### Minimum direct gap, electron affinity and ionisation energy for a set of films that contain aluminium

The table below lists the calculated minimum direct gap, electron affinity and ionisation energy of 9 films that contain aluminium, obtained with PBEsol in Quantum ESPRESSO.

```
crystal	crystal structure	film	minimum direct gap (eV)	electron affinity (eV)	ionisation energy (eV)
Al2In3As4N(010)	R3m	4.0 Å	1.640	3.78	5.42
Al2GaP2N(100)	Imm2	7.2 Å	0.657	4.57	5.23
GaAlP2(11-20)	P3m1	7.7 Å	1.795	4.00	5.71
Al4GaP5(100)	I-4	4.3 Å	0.693	5.09	5.78
Al2In3P5(100)	I-4m2	4.0 Å	1.591	3.85	5.44
Al2Ga3SbAs3N3(10-10)	P31m	10.3 Å	0.243	4.21	4.44
AlB2N3(11-20)	P3m1	4.1 Å	0.884	4.30	5.12
ScAl3O6(100)	–	12 Å, Sc at the surface	4.701	2.10	6.61
Al2SbP(11-20)	R3m	8.2 Å	1.163	4.32	5.16
```

As a rule, though not without exceptions, a higher ionisation energy goes together with a larger minimum direct gap in this table. Against the tendency, Al4GaP5(100) combines a higher ionisation energy than Al2In3As4N(010) (5.78 eV against 5.42 eV) with a minimum direct gap that is smaller (0.693 eV against 1.640 eV).

Splitting the table helps. For the 4 crystals that contain nitrogen, the mean ionisation energy is 5.05 eV, and for the remaining ones it is 5.74 eV. At the top of the range stands ScAl3O6(100), with an ionisation energy of 6.61 eV. At the bottom stands Al2Ga3SbAs3N3(10-10), with 4.44 eV.